## Electron affinity, band gap and ionisation energy of films that contain indium

The table lists electron affinity, band gap and ionisation energy for 15 films that contain indium. We compute every value with revPBE, running SIESTA. We don't relax the structures in these runs. That step uses PBEsol, a different method, and happens first.

<table>
<tr><th>crystal</th><th>crystal structure</th><th>film</th><th>electron affinity (eV)</th><th>band gap (eV)</th><th>ionisation energy (eV)</th></tr>
<tr><td>YScInN3(001)</td><td>–</td><td>10 Å, Y at the surface</td><td>1.64</td><td>0.70</td><td>2.3</td></tr>
<tr><td>Sc4InN5(110)</td><td>C2/m</td><td>12.1 Å</td><td>2.44</td><td>0.97</td><td>3.4</td></tr>
<tr><td>Sc2InN3(001)</td><td>–</td><td>10 Å, Sc at the surface</td><td>2.52</td><td>0.80</td><td>3.3</td></tr>
<tr><td>Sc3AlIn2N6(100)</td><td>C2/m</td><td>14.3 Å</td><td>3.10</td><td>0.45</td><td>3.6</td></tr>
<tr><td>ScAlInN3(11-20)</td><td>P3m1</td><td>7.8 Å</td><td>3.32</td><td>0.39</td><td>3.7</td></tr>
<tr><td>In5Bi2P3(100)</td><td>I-4m2</td><td>4.4 Å</td><td>3.32</td><td>0.79</td><td>4.1</td></tr>
<tr><td>AlGaInAs3(010)</td><td>Cm</td><td>4.1 Å</td><td>3.35</td><td>1.79</td><td>5.1</td></tr>
<tr><td>ScInN2(110)</td><td>P4/mmm</td><td>4.6 Å</td><td>3.37</td><td>0.19</td><td>3.6</td></tr>
<tr><td>Al2GaIn3As3P3(010)</td><td>Cm</td><td>12.3 Å</td><td>3.84</td><td>1.22</td><td>5.1</td></tr>
<tr><td>InAs(110)</td><td>zinc blende</td><td>12.9 Å</td><td>3.92</td><td>0.79</td><td>4.7</td></tr>
<tr><td>InCuO2(11-20)</td><td>R-3m</td><td>6.6 Å</td><td>3.98</td><td>0.43</td><td>4.4</td></tr>
<tr><td>InSb(110)</td><td>zinc blende</td><td>6.9 Å</td><td>4.14</td><td>0.24</td><td>4.4</td></tr>
<tr><td>InHO2(100)</td><td>Pmn2_1</td><td>4.9 Å</td><td>4.23</td><td>1.58</td><td>5.8</td></tr>
<tr><td>In2AsN(11-20)</td><td>P3m1</td><td>5.8 Å</td><td>4.23</td><td>0.47</td><td>4.7</td></tr>
<tr><td>AgInTe2(11-20)</td><td>R3m</td><td>6.6 Å</td><td>4.28</td><td>0.19</td><td>4.5</td></tr>
</table>

When the electron affinity goes up, the ionisation energy mostly goes up with it. One exception shows up with InSb(110) and AlGaInAs3(010): InSb(110) has the larger electron affinity (4.14 eV against 3.35 eV), and still its ionisation energy is lower, 4.4 eV against 5.1 eV. AgInTe2(11-20) has the largest electron affinity in the table, 4.28 eV, and YScInN3(001) has the smallest, 1.64 eV. For AlGaInAs3(010) we find an electron affinity of 3.35 eV and an ionisation energy of 5.1 eV. For ScInN2(110) the electron affinity is about the same, 3.37 eV, but the ionisation energy is clearly different, 3.6 eV.